For 10 crystals of space group Pm-3m I calculated the elastic constant C11, transverse speed of sound, formation energy and Young's modulus with MACE-MPA-0, using MACE 0.3.16, and collected the results in the table below.

```
crystal  C11 (GPa)  transverse speed of sound (km/s)  formation energy (eV/atom)  Young's modulus (GPa)
Ta3WC4       735.1                              3.62                       −0.43                    497
AlFe3C       400.7                              4.26                       −0.16                    300
Hf3InN4      444.2                              2.92                       −1.19                    277
ScCo3C       308.3                              3.27                       −0.28                    199
Ti3AuC       296.7                              3.00                       −0.61                    193
Sc3InO       153.5                              3.51                       −1.54                    149
Y3ScO        104.3                              3.09                       −1.19                    109
Zn4Se3S      115.7                              2.48                       −0.44                     93
Ba3GeS4      102.1                              2.46                       −1.49                     64
Nb15Al       234.9                              1.51                       −0.04                     54
```

In this set, AlFe3C has the highest transverse speed of sound, 4.26 km/s, and Nb15Al the lowest, 1.51 km/s. There is a general tendency for the Young's modulus to be higher when the transverse speed of sound is higher, but it is a tendency, not a strict rule. Compare Sc3InO with Hf3InN4. Although Sc3InO has the higher transverse speed of sound, 3.51 km/s against 2.92 km/s, its Young's modulus of 149 GPa is lower than that of Hf3InN4, 277 GPa. The mean transverse speed of sound is 3.54 km/s for the 4 crystals that contain carbon and 2.66 km/s for all the others.